# Computed minimum direct gap and effective electron mass across crystals that contain tin

We ran PBE calculations in CP2K 2026.2 for 9 crystals that contain tin, and the table shows the resulting minimum direct gap and effective electron mass. We started from structures that had been relaxed with PBE+D3(BJ). No calculation was needed for the mean atomic mass, because it is set by the formula of each crystal.

| crystal | structure | mean atomic mass (u) | minimum direct gap (eV) | electron mass (mₑ) |
|---|---|---|---|---|
| ZnSnO3 | C2/m | 46.4 | 1.6 | 0.233 |
| PtSnS4 | C2/m | 73.7 | 1.3 | 0.405 |
| SnTeSeO8 | P3m1 | 41.2 | 1.0 | 0.340 |
| Hf2SnS6 | P-3m1 | 74.2 | 1.7 | 0.492 |
| GeSnSeS3 | P3m1 | 61.1 | 0.8 | 0.380 |
| Sn5SeS9 | P3m1 | 64.1 | 1.1 | 0.383 |
| MoSnTeO8 | P3m1 | 42.8 | 1.6 | 0.487 |
| PtSn2S6 | P-3m1 | 69.4 | 1.5 | 0.412 |
| SnCl4 | P2/c | 52.1 | 2.1 | 0.717 |

Of all entries, GeSnSeS3 has the smallest minimum direct gap and SnCl4 the largest, at 0.8 eV and 2.1 eV respectively. Looking at effective electron mass and minimum direct gap side by side, most crystals with a larger effective electron mass also show a larger minimum direct gap. The trend does not hold for Sn5SeS9 and ZnSnO3. Sn5SeS9 has a larger effective electron mass than ZnSnO3 (0.383 mₑ and 0.233 mₑ). Its minimum direct gap of 1.1 eV is still smaller than the 1.6 eV of ZnSnO3. If you split the table, the 3 crystals that contain selenium come to a mean minimum direct gap of 1.0 eV, compared with 1.6 eV for the rest. Calculations of this kind do not show whether all of these crystals can actually be made, and some of them exist only on paper.